For 6 crystals that contain lithium I computed the effective electron mass and band gap with optB88-vdW in VASP, and the results are collected in the table below. The geometries used here come from an earlier relaxation with PBEsol. The mean atomic mass in the table is not a calculated result but follows directly from the formula.

| crystal | structure | mean atomic mass (u) | electron mass (mₑ) | band gap (eV) |
|---|---|---|---|---|
| KLiTe | P4/nmm | 57.88 | 0.2 | 2.6 |
| SrLiHfBiO6 | F-43m | 57.80 | 0.4 | 1.7 |
| LiInPI | R3m | 69.91 | 0.4 | 0.7 |
| LiAgS2 | Pnnm | 44.73 | 0.5 | 0.4 |
| Li3AsO4 | Pmn2_1 | 19.97 | 0.6 | 4.2 |
| Li4TaNb2BiO12 | R3 | 39.77 | 2.4 | 2.0 |

As a rough rule in this table, the mean atomic mass is lower for crystals whose effective electron mass is larger, although not every pair follows it. The trend breaks for LiInPI relative to KLiTe, where a larger effective electron mass (0.4 mₑ rather than 0.2 mₑ) comes with a mean atomic mass that is higher, namely 69.91 u rather than 57.88 u.